### Calculated maximum gap near the Fermi level and distance to the site's neighbours for point defects in crystals that contain silicon

Below you'll find 16 point defects in crystals that contain silicon with their maximum gap near the Fermi level and distance to the site's neighbours. These are calculated values. The method was PBEsol, run in VASP.

| crystal | crystal structure | defect | max. gap near the Fermi level (eV) | mean distance to neighbours (Å) |
|---|---|---|---|---|
| HfSiO4 | I4_1/amd | 16.7% Al | 5.24 | 1.7300 |
| Al2SiO5 | Pnma | F-doped, cell of 32 atoms | 4.49 | 1.7792 |
| Mg2SiO4 | spinel | In-doped, cell of 28 atoms | 3.69 | 2.0223 |
| SiO2 | P3_121 | 11.1% Sb | 3.31 | 1.9711 |
| TiSi2O6 | C222 | 16.7% N | 2.68 | 1.6828 |
| HfTi2SiO8 | Pm | 6.25% F | 1.96 | 2.1634 |
| Si3Ge3N8 | R3 | 12.5% C | 1.64 | 1.8570 |
| Si5GeN8 | Cc | Ce-doped, cell of 28 atoms | 1.53 | 2.1699 |
| TiSiO4 | Cmmm | B-doped, cell of 24 atoms | 1.51 | 2.0262 |
| SiGeSn2O8 | Cmmm | In-doped, cell of 24 atoms | 1.51 | 2.1086 |
| ZrPtSi | half-Heusler | Ge-doped, cell of 24 atoms | 1.37 | 2.6622 |
| SiC | R3m | 20% N | 0.98 | 1.8718 |
| Si9Ge | R3m | 3.7% P | 0.44 | 2.3659 |
| SiGe | zinc blende | B-doped, cell of 32 atoms | 0.40 | 2.1172 |
| Si3Ge2 | R-3m | P-doped, cell of 30 atoms | 0.40 | 2.3965 |
| ZrSiC2 | R3m | 25% Sb | 0.33 | 2.1560 |

Ge-doped ZrPtSi has the largest distance to the site's neighbours in the table, at 2.6622 Å. TiSi2O6 with 16.7% N has the smallest, at 1.6828 Å. Maximum gap near the Fermi level and distance to the site's neighbours mostly move in opposite directions. Where the maximum gap near the Fermi level is larger, the distance to the site's neighbours is usually smaller. Compare HfTi2SiO8 with 6.25% F with SiC with 20% N. HfTi2SiO8 with 6.25% F has the larger maximum gap near the Fermi level of the two, 1.96 eV against 0.98 eV. Its distance to the site's neighbours is still larger, 2.1634 Å against 1.8718 Å.